Effective electron mass, band gap and mean nearest-neighbour distance of crystals that contain magnesium

I used the unnamed code with r2SCAN to calculate the effective electron mass, band gap and mean nearest-neighbour distance of 8 crystals that contain magnesium, and the table lists the results.

<table>
<tr><th>crystal</th><th>electron mass (mₑ)</th><th>band gap (eV)</th><th>mean nearest-neighbour distance (Å)</th></tr>
<tr><td>Mg3Zn2HgSe2S4 (Cm)</td><td>0.213</td><td>1.8</td><td>2.43</td></tr>
<tr><td>Mg2Zn2CdS5 (I-4m2)</td><td>0.237</td><td>2.6</td><td>2.40</td></tr>
<tr><td>Mg2Zn2SeS3 (P3m1)</td><td>0.216</td><td>2.4</td><td>2.40</td></tr>
<tr><td>Mg3Zn3SeS5 (P3m1)</td><td>0.221</td><td>2.5</td><td>2.38</td></tr>
<tr><td>MgSn2TeO6 (Fm-3m)</td><td>0.307</td><td>2.6</td><td>2.11</td></tr>
<tr><td>Mg3ZnGe2O8 (R-3m)</td><td>0.319</td><td>3.2</td><td>1.86</td></tr>
<tr><td>MgGe2O5 (Cmcm)</td><td>0.323</td><td>3.3</td><td>1.86</td></tr>
<tr><td>Na2MgC2O6 (R-3)</td><td>1.192</td><td>5.3</td><td>1.55</td></tr>
</table>

The mean nearest-neighbour distance ranges from 1.55 Å for Na2MgC2O6 to 2.43 Å for Mg3Zn2HgSe2S4. As a tendency, the mean nearest-neighbour distance and the effective electron mass run in opposite directions: the crystals whose mean nearest-neighbour distance is larger mostly have an effective electron mass that is smaller. The tendency does not hold for Mg2Zn2CdS5 and Mg3Zn3SeS5. The mean nearest-neighbour distance is 2.40 Å for Mg2Zn2CdS5 and 2.38 Å for Mg3Zn3SeS5, so it is larger for Mg2Zn2CdS5, whereas the effective electron mass of Mg2Zn2CdS5 (0.237 mₑ) is larger than that of Mg3Zn3SeS5 (0.221 mₑ).